Table: defect formation energy and outward shift of the neighbours of silicon vacancies

Each row of the table is one of 14 silicon vacancies. The columns hold defect formation energy and outward shift of the neighbours, and these were computed in UPET 0.3.1 with PET-OMAD-S.

| crystal | crystal structure | defect | defect formation energy (eV) | mean outward shift of neighbours (Å) |
|---|---|---|---|---|
| RuSi | CsCl type | Si vacancy, cell of 31 atoms | -0.096 | 0.046 |
| TiSi | Cmmm | Si vacancy, cell of 31 atoms | 0.718 | -0.011 |
| PdPtSi2 | P2_1/m | Si vacancy (site 2 of 2), cell of 31 atoms | 1.169 | 0.000 |
| Ti4Si3Ge | P2/m | Si vacancy (site 2 of 3), cell of 31 atoms | 1.710 | -0.012 |
| MoSiGe | I4mm | Si vacancy, cell of 26 atoms | 1.822 | -0.002 |
| W3Si4Ge2 | Fmm2 | Si vacancy (next to 2 Ge, 3 Si and 5 W), cell of 26 atoms | 2.085 | -0.002 |
| NiSi | Pnma | Si vacancy, cell of 31 atoms | 2.153 | 0.002 |
| SiGe2 | I4_1/amd | Si vacancy, cell of 29 atoms | 2.351 | -0.395 |
| SiGe | P3m1 | Si vacancy (site 1 of 4), cell of 31 atoms | 2.460 | -0.295 |
| Si4Ge3Sn | P3m1 | Si vacancy (site 4 of 4), cell of 31 atoms | 2.540 | -0.207 |
| TiCo2NiSi5 | Imm2 | Si vacancy (next to 3 Co, 1 Ni and 6 Si), cell of 35 atoms | 2.599 | -0.017 |
| Si5Ge7 | R3 | Si vacancy (site 3 of 5), cell of 23 atoms | 2.621 | -0.343 |
| NbWMoSi6 | I4mm | Si vacancy (next to 4 Mo, 5 Si and 1 W), cell of 35 atoms | 2.720 | -0.019 |
| Si5Ge6C | P3m1 | Si vacancy (site 5 of 5), cell of 35 atoms | 2.931 | -0.432 |

- Sorting the rows by defect formation energy reveals a pattern. Crystals whose defect formation energy is higher tend to have an outward shift of the neighbours that is smaller, though not in every case.
- Not every pair fits. Compare the Si vacancy in NiSi (defect formation energy 2.153 eV, outward shift of the neighbours 0.002 Å) with the Si vacancy in TiSi (defect formation energy 0.718 eV, outward shift of the neighbours -0.011 Å). The defect formation energy is higher for the Si vacancy in NiSi, and yet the outward shift of the neighbours is larger.
- The 8 crystals that contain germanium have a mean defect formation energy of 2.315 eV. For the rest, the mean is 1.544 eV.

The defects have no charge. When atoms are added or removed, they are exchanged with the pure elements, and the energies are given on that basis.